Computed electron affinity, ionisation energy and band gap in films with (11-20) faces

The values in this table were calculated, not taken from elsewhere: electron affinity, ionisation energy and band gap for 15 films with (11-20) faces, from PBE0@PBE runs in GPAW. The structures were not relaxed in these runs, as that had already been done with PBE.

\begin{tabular}{lrrrrr}
\hline
crystal & crystal structure & film & electron affinity (eV) & ionisation energy (eV) & band gap (eV) \\
\hline
Li2NbBiO6(11-20) & R-3 & 7.9 Å & 5.7 & 8.8 & 3.1 \\
YAlO3(11-20) & R-3c & 10.6 Å & 1.8 & 8.1 & 6.4 \\
SrPbCl4(11-20) & – & 8 Å, Pb at the surface & 2.1 & 7.7 & 5.5 \\
AlN(11-20) & wurtzite & 6.3 Å & 2.4 & 7.1 & 4.7 \\
CdS(11-20) & wurtzite & 10.5 Å & 3.8 & 7.1 & 3.3 \\
MgZnO2(11-20) & R-3m & 6.1 Å & 3.2 & 6.7 & 3.5 \\
GaAlN2(11-20) & P3m1 & 4.8 Å & 3.2 & 6.7 & 3.5 \\
ZnSiN2(11-20) & P3m1 & 7.7 Å & 3.4 & 6.6 & 3.2 \\
Al2GaAsP2(11-20) & P3m1 & 3.9 Å & 3.1 & 6.6 & 3.5 \\
SiC(11-20) & wurtzite & 4.6 Å, H-capped & 1.1 & 6.5 & 5.4 \\
AlAs(11-20) & wurtzite & 16.2 Å & 3.2 & 6.1 & 2.8 \\
Ga2AsP(11-20) & R3m & 8.0 Å & 3.4 & 5.9 & 2.5 \\
GaP(11-20) & R-3m & 3.9 Å & 3.7 & 5.8 & 2.1 \\
Al2InSb3(11-20) & P3m1 & 4.5 Å & 3.1 & 5.7 & 2.6 \\
GaAlSb2(11-20) & P3m1 & 8.8 Å & 3.5 & 5.5 & 2.1 \\
\hline
\end{tabular}

The lowest ionisation energy belonged to GaAlSb2(11-20) (5.5 eV) and the highest ionisation energy to Li2NbBiO6(11-20) (8.8 eV). Crystals with a larger band gap mostly had a higher ionisation energy as well. SiC(11-20) and Li2NbBiO6(11-20) did not fit this. The band gap of SiC(11-20) was larger (5.4 eV against 3.1 eV), but its ionisation energy was lower, 6.5 eV against 8.8 eV. The 3 crystals that contain oxygen had a mean ionisation energy of 7.9 eV, against 6.4 eV for the rest.